Crystals of the CdI2 type and their lattice parameter a, Drude plasma energy and product of resistivity and mean free path

The table below lists the lattice parameter a, Drude plasma energy and product of resistivity and mean free path of 8 crystals of the CdI2 type, calculated with PBE in GPAW 26.7.0.

```
crystal	a (Å)	Drude plasma energy (eV)	resistivity × mean free path (×10⁻¹⁶ Ω m²)
TiTe2	3.7640	2.981	24.998
Ta2C	3.1236	3.549	22.981
PtTe2	4.0816	4.163	18.751
IrTe2	3.9751	4.747	13.491
RhTe2	3.9577	5.040	13.107
PdTe2	4.0888	5.345	13.806
Co2Cu	2.5097	6.245	7.889
Al2Cu	2.8629	7.590	10.177
```

Where the Drude plasma energy is higher, the product of resistivity and mean free path is in most cases smaller. For PdTe2 and IrTe2, the tendency is reversed. Although PdTe2 has the higher Drude plasma energy (5.345 eV against 4.747 eV), its product of resistivity and mean free path of 13.806 ×10⁻¹⁶ Ω m² is larger than that of IrTe2, 13.491 ×10⁻¹⁶ Ω m².